**Crystals of space group Amm2 that contain arsenic: density and band gap**

Using r2SCAN in VASP, we calculated the density and band gap of 7 crystals of space group Amm2 that contain arsenic, and the results are listed below.

| crystal | density (g/cm³) | band gap (eV) |
|---|---|---|
| Li6SbAs | 2.8 | 0.9 |
| Al2In2SbAs2P | 4.6 | 0.7 |
| Al2In2SbAs3 | 4.8 | 0.7 |
| AlGa2InAs4 | 5.0 | 0.8 |
| AlGaIn2Sb3As | 5.2 | 0.3 |
| In4As3P | 5.3 | 0.3 |
| Hf2Ni8AsP3 | 9.7 | 0.0 |

There is a general tendency for the density to be lower in crystals whose band gap is larger. Exceptions exist. Take AlGa2InAs4: its band gap, 0.8 eV, is larger than that of Al2In2SbAs2P, 0.7 eV. Yet its density, 5.0 g/cm³, is higher than that of Al2In2SbAs2P, 4.6 g/cm³.

Of the crystals listed, 4 contain antimony. Their mean density is 4.3 g/cm³, while the others have a mean of 6.7 g/cm³. The table spans density values from 2.8 g/cm³ for Li6SbAs up to 9.7 g/cm³ for Hf2Ni8AsP3.